Table of transverse speed of sound, elastic constant C13 and density, calculated with PBEsol in the unnamed code, covering 8 crystals of two elements.

```
crystal  structure  transverse speed of sound (km/s)  C13 (GPa)  density (g/cm³)
AlFe7       I4/mmm                              3.49     133.32            7.844
Al3Cd        P-6m2                              2.30      59.70            4.562
NbMo5       P4/mmm                              3.39     159.33           10.126
CdTe           R3m                              1.54      27.86            5.832
In2Co       I4/mcm                              2.31      10.86            8.748
Zr5Sn3    P6_3/mcm                              2.79      47.87            7.632
ZnCo        P6/mmm                              2.66      57.99            7.477
Ta2C         P-31m                              3.16     181.23           15.231
```

Of all entries, Ta2C shows the highest density (15.231 g/cm³) and Al3Cd the lowest (4.562 g/cm³). In crystals whose density is higher, the transverse speed of sound is mostly higher. The trend fails for In2Co and Zr5Sn3. Although the density of In2Co is higher (8.748 g/cm³, against 7.632 g/cm³), its transverse speed of sound is lower, at 2.31 km/s against 2.79 km/s.